Values of mean nearest-neighbour distance and formation energy were calculated for 10 crystals that contain gallium using revTPSS in VASP and are tabulated here. The mean atomic mass is not a calculated result but follows directly from the formula.

| crystal | mean nearest-neighbour distance (Å) | mean atomic mass (u) | formation energy (eV/atom) |
|---|---|---|---|
| Sc4AlGaN6 (Cmmm) | 2.136 | 30 | -1.4872 |
| GaInO3 (cubic perovskite) | 2.061 | 47 | -1.1799 |
| ScGaN2 (P3m1) | 1.996 | 36 | -0.9927 |
| ScAlGa2N4 (P-42m) | 1.948 | 33 | -0.9268 |
| AlGaInAs3 (P3m1) | 2.483 | 73 | -0.2847 |
| Ca3Ga (Fm-3m) | 3.392 | 47 | -0.1025 |
| GaSb (zinc blende) | 2.652 | 96 | -0.0974 |
| GaIn2Sb2P (I-4m2) | 2.631 | 96 | -0.0605 |
| AlGaInSb3 (P3m1) | 2.689 | 96 | -0.0553 |
| GaIn3Sb4 (P-43m) | 2.740 | 113 | -0.0370 |

At -0.0370 eV/atom, the formation energy of GaIn3Sb4 is the highest in the set. The formation energy of Sc4AlGaN6, -1.4872 eV/atom, is the lowest. In general, a higher mean atomic mass goes with a higher formation energy in this table.

One exception is GaInO3 compared with ScAlGa2N4. Its mean atomic mass of 47 u exceeds the 33 u of ScAlGa2N4, while its formation energy of -1.1799 eV/atom is lower than the -0.9268 eV/atom of ScAlGa2N4. The 3 crystals that contain scandium have a mean formation energy of -1.1356 eV/atom, against -0.2596 eV/atom for the others.